For 14 films with (110) faces, the surface energy, work function, density of states near the Fermi level and mean nearest-neighbour distance were calculated with PBE using GPAW. The results are given in the table below.

| crystal | crystal structure | film | surface energy (J/m²) | work function (eV) | DOS within 0.2 eV of the Fermi level (states/eV per atom) | mean nearest-neighbour distance (Å) |
|---|---|---|---|---|---|---|
| K(110) | bcc | 7.5 Å | 0.1 | 2.4 | 0.892 | 4.5392 |
| NaTl(110) | CsCl type | 8.1 Å | 0.3 | 3.2 | 0.636 | 3.2826 |
| YMg(110) | CsCl type | 8.1 Å | 0.9 | 3.6 | 1.267 | 3.2408 |
| Li2AgSn(110) | Heusler | 4.6 Å | 0.5 | 3.4 | 0.438 | 2.8108 |
| ZrHfZn2(110) | P4mm | 6.5 Å | 1.5 | 3.8 | 1.146 | 2.7765 |
| NbMo(110) | CsCl type | 11.4 Å | 2.6 | 4.4 | 0.862 | 2.7448 |
| InP(110) | rock salt | 9.8 Å | 0.6 | 4.6 | 0.536 | 2.6842 |
| ScTaGe4(110) | F222 | 4.5 Å | 1.0 | 4.1 | 0.475 | 2.5753 |
| WSi2(110) | I4/mmm | 4.6 Å | 2.2 | 4.4 | 0.783 | 2.5532 |
| TiSi(110) | rock salt | 5.4 Å | 1.9 | 4.5 | 0.824 | 2.5060 |
| NiCuRu(110) | I4mm | 5.5 Å | 2.2 | 4.7 | 1.547 | 2.5003 |
| AlCo(110) | CsCl type | 8.1 Å | 2.2 | 4.9 | 0.744 | 2.4426 |
| Fe2Co(110) | Cmme | 3.5 Å | 2.5 | 4.3 | 0.968 | 2.3045 |
| LaB5P(110) | P4mm | 5.9 Å | 1.9 | 4.1 | 0.351 | 1.8471 |

The work function tended to be smaller where the mean nearest-neighbour distance was larger, with some exceptions. For InP(110) and LaB5P(110), the relation was reversed: InP(110) had the larger mean nearest-neighbour distance (2.6842 Å, compared with 1.8471 Å), yet its work function (4.6 eV) was larger than that of LaB5P(110) (4.1 eV). Another exception concerned TiSi(110) and Fe2Co(110). The mean nearest-neighbour distance of TiSi(110), 2.5060 Å, was larger than the 2.3045 Å of Fe2Co(110), whereas its work function, 4.5 eV, was larger than the 4.3 eV found for Fe2Co(110). With 4.9 eV, AlCo(110) showed the largest work function of all entries. At the other end, the work function of K(110) was 2.4 eV.